I calculated the density of states near the Fermi level and substitution energy of 11 point defects in crystals that contain tin with PBE in Quantum ESPRESSO, and the results are in the table below.

```
crystal      crystal structure                      defect  DOS within 0.4 eV of the Fermi level (states/eV per atom)  substitution energy (eV)
Si2GeSn                    R3m  Ga-doped, cell of 28 atoms                                                       0.12                    -0.394
SiGe2Sn                   P3m1  Al-doped, cell of 36 atoms                                                       0.12                    -0.275
Si3Ge5Sn2                  R3m  Al-doped, cell of 30 atoms                                                       0.10                    -0.196
Rb4Au7Sn2                 R-3m  Cs-doped, cell of 26 atoms                                                       0.27                    -0.047
Cu3AuSn4                  C2/m  Li-doped, cell of 32 atoms                                                       0.35                     0.172
Si2Ge3Sn                  P3m1   S-doped, cell of 24 atoms                                                       0.23                     0.314
InCu4Au3Sn4               P4mm  Cd-doped, cell of 24 atoms                                                       0.34                     0.395
SnAs                 rock salt  Ge-doped, cell of 32 atoms                                                       0.39                     0.489
Ge2Sn                    P-3m1  Bi-doped, cell of 24 atoms                                                       0.21                     0.509
MgCu2Sn               P6_3/mmc  Bi-doped, cell of 24 atoms                                                       0.30                     0.662
La3Sn               Cu3Au type  Cd-doped, cell of 32 atoms                                                       1.20                     1.260
```

As a rule, a higher substitution energy goes with a higher density of states near the Fermi level in this table, with some exceptions. This does not hold for Bi-doped Ge2Sn and Li-doped Cu3AuSn4. Although Bi-doped Ge2Sn has a higher substitution energy, 0.509 eV against 0.172 eV, its density of states near the Fermi level of 0.21 states/eV per atom is lower than the 0.35 states/eV per atom of Li-doped Cu3AuSn4. For the 4 crystals that contain silicon, the average substitution energy is -0.138 eV. For all the others it is 0.491 eV. The substitution energy ranges from -0.394 eV for Ga-doped Si2GeSn to 1.260 eV for Cd-doped La3Sn. The defects are neutral, and their energies are for atoms exchanged with the pure elements.